The following values are calculated, not measured: lattice parameter a and band gap for 7 crystals of space group I-42d, obtained with N12 in VASP.

```
crystal   a (Å)  band gap (eV)
AlInP2   5.6209           1.89
LiGaSe2  5.8479           2.21
MgGeBi2  6.6345           0.00
CuInS2   5.4863           0.46
MgGeAs2  5.9225           0.77
CdGeAs2  5.9494           0.00
MgGeSb2  6.3922           0.26
```

On the whole, the lattice parameter a runs against the band gap: where the band gap is larger, the lattice parameter a is usually smaller. One departure from the trend: LiGaSe2 has a larger band gap than CuInS2 (2.21 eV versus 0.46 eV), while its lattice parameter a is larger (5.8479 Å versus 5.4863 Å).